Below are band gap and energy above the bulk of 15 sheets that contain iodine, all computed with rev-vdW-DF2 using Quantum ESPRESSO 7.5.

| crystal | form | band gap (eV) | energy above the bulk (J/m²) |
|---|---|---|---|
| TaInPI | 2 layers | 0.0 | 0.342 |
| FeCoPI | 2 layers | 0.0 | 0.612 |
| MoPI | 4 layers | 0.0 | 1.008 |
| SrPbPI | 2 layers | 0.0 | 0.603 |
| TiAsI | 2 layers | 0.2 | 0.454 |
| ZrI2 | 2 layers | 0.3 | 0.252 |
| La2GeI2 | 2 layers | 0.4 | 0.218 |
| TlAuI4 | single layer | 0.7 | 0.214 |
| GeSnPI | single layer | 1.1 | 0.292 |
| In2IBr | 2 layers | 1.5 | 0.333 |
| GeIBr | 3 layers | 1.5 | 0.241 |
| SbI3 | 2 layers | 2.1 | 0.202 |
| CaSnI2F2 | single layer | 2.2 | 0.255 |
| PbI2 | 4 layers | 2.3 | 0.167 |
| TlI | 2 layers | 2.3 | 0.314 |

Crystals whose energy above the bulk is higher tend to have a smaller band gap. One case against the tendency is TlI versus TlAuI4: energy above the bulk 0.314 J/m² against 0.214 J/m², but band gap 2.3 eV against 0.7 eV, so the band gap of TlI is larger. With 1.008 J/m², MoPI tops the table in energy above the bulk. At the bottom is PbI2, with 0.167 J/m². Averaged over the 5 crystals that contain phosphorus, the energy above the bulk is 0.571 J/m². For the rest it is 0.265 J/m².